For 9 films that contain tin, I calculated the mean nearest-neighbour distance and ionisation energy with r2SCAN in VASP. The results are in the table below.

| crystal | crystal structure | film | mean nearest-neighbour distance (Å) | ionisation energy (eV) |
|---|---|---|---|---|
| HfSnO4(100) | Cmmm | 6.8 Å | 1.9968 | 8.0 |
| Cs2SnCl6(110) | Fm-3m | 7.3 Å | 2.6971 | 7.5 |
| GeSnO4(010) | Cmmm | 10.0 Å | 1.9299 | 7.5 |
| SnSiO4(010) | Cmmm | 16.1 Å | 1.8405 | 7.4 |
| SnS2(110) | I-42d | 8.1 Å | 2.3387 | 6.8 |
| Sn4PbSe5(100) | I4/mmm | 4.2 Å | 2.7713 | 4.9 |
| SnPb4Te5(11-20) | R-3m | 9.1 Å | 3.0377 | 4.8 |
| SnPb2Se3(100) | I4/mmm | 8.6 Å | 2.8481 | 4.7 |
| KSnAs(10-10) | P6_3mc | 3.6 Å | 2.7958 | 4.4 |

At 3.0377 Å, the mean nearest-neighbour distance of SnPb4Te5(11-20) is the largest in the table. That of SnSiO4(010), at 1.8405 Å, is the smallest. The ionisation energy and the mean nearest-neighbour distance tend to move in opposite directions: crystals with a higher ionisation energy mostly show a smaller mean nearest-neighbour distance. This does not hold for HfSnO4(100) and SnSiO4(010). The ionisation energy of HfSnO4(100) is higher, at 8.0 eV against 7.4 eV, but its mean nearest-neighbour distance is larger, at 1.9968 Å against 1.8405 Å. For Cs2SnCl6(110) and SnSiO4(010), the ionisation energy hardly differs (7.5 eV against 7.4 eV), while the mean nearest-neighbour distance differs clearly (2.6971 Å against 1.8405 Å).